# Calculated substitution energy and maximum gap near the Fermi level of niobium-doped crystals

For 12 niobium-doped crystals we collect here the substitution energy and maximum gap near the Fermi level, obtained from calculations with PBEsol in VASP 6.6.1.

| crystal | crystal structure | defect | substitution energy (eV) | max. gap near the Fermi level (eV) |
|---|---|---|---|---|
| WO3 | P4/ncc | Nb-doped, cell of 32 atoms | 0.1 | 0.46 |
| ZrSiC2 | P6_3mc | Nb-doped, +1% biaxial strain in the (0001) plane, cell of 32 atoms | 0.5 | 0.82 |
| BaSnO3 | cubic perovskite | Nb-doped, cell of 35 atoms | -3.7 | 1.32 |
| TiO2 | I4/m | Nb-doped, cell of 36 atoms | 0.9 | 1.55 |
| BaSrTi2O6 | Amm2 | Nb-doped, cell of 40 atoms | 1.0 | 1.87 |
| MgTiTa2O8 | P2 | Nb-doped, cell of 24 atoms | 0.6 | 2.68 |
| Zr3TiO8 | I-42m | Nb-doped, cell of 48 atoms | 3.2 | 2.84 |
| LuTaO4 | C2/c | Nb-doped, cell of 24 atoms | 0.4 | 3.61 |
| LuYTa2O8 | C2 | Nb-doped, cell of 24 atoms | 0.4 | 3.65 |
| YTaO4 | P2/c | Nb-doped, cell of 24 atoms | 0.4 | 3.67 |
| LaYTa2O8 | C2 | Nb-doped, cell of 24 atoms | 0.4 | 3.70 |
| Ba4Ta2O9 | P6_3/m | Nb-doped, cell of 30 atoms | 0.5 | 3.91 |

The maximum gap near the Fermi level is largest for Nb-doped Ba4Ta2O9 (3.91 eV) and smallest for Nb-doped WO3 (0.46 eV). The substitution energy does not follow the maximum gap near the Fermi level in any recognisable way across this set. For the 6 crystals that contain tantalum, the maximum gap near the Fermi level averages 3.54 eV. The other crystals in the table average 1.48 eV. Defect energies are for neutral defects, with atoms exchanged with the pure elements.